The table below covers 15 crystals of space group P6_3/mmc. Its columns give the density, mean nearest-neighbour distance and density of states near the Fermi level. None of these values was measured. They come from PBEsol calculations in the unnamed plane-wave code. Mean atomic mass comes straight from the chemical formula, not from the calculations.

| crystal | mean atomic mass (u) | density (g/cm³) | mean nearest-neighbour distance (Å) | DOS within 0.2 eV of the Fermi level (states/eV per atom) |
|---|---|---|---|---|
| Sc2Si | 39.33 | 3.54 | 2.77 | 1.26 |
| TiP | 39.42 | 4.37 | 2.44 | 0.35 |
| CaGa2 | 59.84 | 4.87 | 2.74 | 0.13 |
| Al3Rh | 45.96 | 5.05 | 2.50 | 0.21 |
| V2Si | 43.32 | 5.68 | 2.45 | 1.12 |
| Zr2S | 71.50 | 6.02 | 2.61 | 0.43 |
| Sc2BiP | 82.47 | 6.32 | 2.70 | 0.66 |
| ZrAs | 83.07 | 6.95 | 2.68 | 0.31 |
| ZnAgN | 62.42 | 7.87 | 2.23 | 0.12 |
| Ru2B3 | 46.91 | 8.44 | 2.04 | 0.20 |
| MnCoGe | 62.17 | 8.81 | 2.38 | 0.80 |
| MnCoSn | 77.53 | 9.19 | 2.53 | 0.77 |
| NbRu3 | 99.03 | 11.51 | 2.69 | 1.35 |
| Ru3W | 121.76 | 14.57 | 2.67 | 1.03 |
| IrRu3 | 123.86 | 15.25 | 2.64 | 0.85 |

Compare the mean atomic mass with the density. On the whole, a higher mean atomic mass comes with a higher density. Zr2S and Ru2B3 break the pattern. Zr2S has the higher mean atomic mass, at 71.50 u against 46.91 u. Its density, 6.02 g/cm³, is lower than the 8.44 g/cm³ of Ru2B3. Heavier atoms do not always mean a denser crystal. In Zr2S, the volume per atom is 19.73 Å³, compared with 9.23 Å³ in Ru2B3. That larger volume is why Zr2S ends up less dense than Ru2B3, despite its heavier atoms.